The net spin moments per atom given here for 9 crystals that contain iridium came from PBE calculations run in SIESTA 5.4.2. Relaxed structures were taken from prior PBEsol calculations. The column of mean atomic mass was derived from the chemical formula alone and was not calculated.

| crystal | structure | mean atomic mass (u) | net moment per atom (μB) |
|---|---|---|---|
| Mn2AuIr | P4/mmm | 124.8 | 1.8 |
| CoIr | P-3m1 | 125.6 | 0.8 |
| ZrVIrSi2 | I-4m2 | 78.1 | 0.4 |
| CuIrF8 | Imm2 | 40.8 | 0.2 |
| Al2CoIr | P4/mmm | 76.3 | 0.1 |
| Al4Co2NiIr | Pmmm | 59.6 | 0.1 |
| Al3CoIr2 | C2/m | 87.4 | 0.0 |
| FeIr | R-3m | 124.0 | 0.0 |
| CoIr | R-3m | 125.6 | 0.0 |

Across these crystals, the mean atomic mass and the net spin moment per atom varied without any clear relation to each other. With almost equal mean atomic masses, 125.6 u for CoIr (P-3m1) and 124.0 u for FeIr, the two crystals still differed clearly in net spin moment per atom: 0.8 μB against 0.0 μB.